Calculated values of density of states near the Fermi level and change in volume per atom follow for 10 point defects in crystals that contain silicon. Method: PBEsol. Program: unnamed code.

| crystal | crystal structure | defect | DOS within 0.4 eV of the Fermi level (states/eV per atom) | change in volume (%) |
|---|---|---|---|---|
| Si3Ge2C | Cm | 8.33% B | 0.13 | 0.35 |
| Ti3TaSi8 | Cm | Hf-doped, cell of 24 atoms | 0.34 | 1.61 |
| Nb2Si3C5 | P3m1 | 16.7% Sb | 0.29 | 10.18 |
| ZrTiSi2Ge2 | C2 | 12.5% Al | 0.39 | 0.90 |
| PtSi | Pnma | 25% Ag | 0.31 | 2.91 |
| WMoSi4 | C2/m | 25% Fe | 0.17 | -1.29 |
| Y5Si3 | P6_3/mcm | Hf-doped, cell of 32 atoms | 0.72 | -1.57 |
| LiAlSi | P4/nmm | 12.5% Cd | 0.20 | 1.05 |
| CoNi3Si8 | Cmmm | 12.5% As | 0.29 | 3.71 |
| Si5C | I-4m2 | Co-doped, cell of 54 atoms | 0.16 | -2.39 |

The lowest density of states near the Fermi level is that of Si3Ge2C with 8.33% B, 0.13 states/eV per atom. The highest is that of Hf-doped Y5Si3, 0.72 states/eV per atom. Knowing the change in volume per atom of a crystal in this table says little about its density of states near the Fermi level. Taking the 3 crystals that contain carbon, the density of states near the Fermi level averages 0.19 states/eV per atom, against 0.35 states/eV per atom for the remainder.